Films with (100) faces: ionisation energy, minimum direct gap and electron affinity

The data set covers 8 films with (100) faces. Their ionisation energy, minimum direct gap and electron affinity are computed values, from PBEsol+D3(BJ) calculations run in SIESTA. Structures were taken as relaxed with PBE prior to the calculations reported here.

| crystal | crystal structure | film | ionisation energy (eV) | minimum direct gap (eV) | electron affinity (eV) |
|---|---|---|---|---|---|
| MgPbO2(100) | P4/nmm | 9.6 Å | 4.9 | 1.5 | 3.37 |
| Zn5TeSeS3(100) | Imm2 | 8.0 Å | 5.1 | 1.6 | 3.48 |
| Cd5Te2Se3(100) | Imm2 | 9.0 Å | 5.6 | 1.5 | 4.15 |
| GaInO3(100) | C2/m | 6.5 Å | 6.7 | 1.7 | 5.03 |
| In2SeS2(100) | C2 | 19.8 Å | 6.0 | 0.4 | 5.54 |
| SnSiO4(100) | P-42_1m | 9.1 Å | 7.3 | 1.7 | 5.66 |
| SiGeO4(100) | Cmmm | 12.3 Å | 8.0 | 2.3 | 5.77 |
| GeSnO4(100) | Pmn2_1 | 6.2 Å | 7.5 | 1.1 | 6.35 |

In most cases, the entries with a higher ionisation energy are also those with a larger electron affinity. GaInO3(100) and In2SeS2(100) go against this tendency. The ionisation energy of GaInO3(100) is higher (6.7 eV compared with 6.0 eV), but its electron affinity, at 5.03 eV, is smaller than the 5.54 eV of In2SeS2(100). The largest electron affinity in the table belongs to GeSnO4(100) (6.35 eV), and the smallest to MgPbO2(100) (3.37 eV).